## Films with (11-20) faces that contain aluminium compared by work function and density of states near the Fermi level

We start from 16 films with (11-20) faces that contain aluminium. For each of them the table gives the work function and density of states near the Fermi level, calculated at the r2SCAN level with VASP 6.6.1. Each crystal structure was first relaxed with PBE, and the calculations started from these geometries.

```
crystal              crystal structure                     film  work function (eV)  DOS within 0.2 eV of the Fermi level (states/eV per atom)
Ba2Ca3Al5Si5(11-20)                  –  10 Å, Ba at the surface                 3.1                                                       0.38
ZrAl(11-20)                    WC type                   10.8 Å                 3.1                                                       0.69
TiNbAlC(11-20)                   P-6m2                    7.7 Å                 3.4                                                       0.53
LaAl2Ge2(11-20)                  P-3m1                    6.5 Å                 3.6                                                       0.31
Sr2Ca3Al5Si5(11-20)                  –  10 Å, Sr at the surface                 3.7                                                       0.38
TaAl(11-20)                    WC type                    8.8 Å                 3.8                                                       0.61
CaAlSi(11-20)                    P-6m2                    4.2 Å                 3.9                                                       1.06
Li5Al4(11-20)                    P-3m1                    8.9 Å                 4.0                                                       0.31
TaAlSiC(11-20)                     R3m                    6.1 Å                 4.1                                                       0.40
AlCoAg(11-20)                     P3m1                    5.6 Å                 4.2                                                       0.41
AlRuW(11-20)                      P3m1                    5.7 Å                 4.3                                                       0.74
Al2CuAg(11-20)                     R3m                    7.2 Å                 4.3                                                       0.30
Al5Ni2(11-20)                     R-3m                    7.1 Å                 4.3                                                       0.51
Al4CuRu(11-20)                    R-3m                    4.1 Å                 4.4                                                       0.74
Ca3Mg2Al5Si5(11-20)                  –  10 Å, Mg at the surface                 4.6                                                       0.43
Al3CoNiAg(11-20)                  P3m1                    8.4 Å                 4.8                                                       0.58
```

No crystal in the table exceeds CaAlSi(11-20) in density of states near the Fermi level (1.06 states/eV per atom), and none falls below Al2CuAg(11-20) (0.30 states/eV per atom). We looked for a link between the work function and the density of states near the Fermi level in this table and found none that is clear.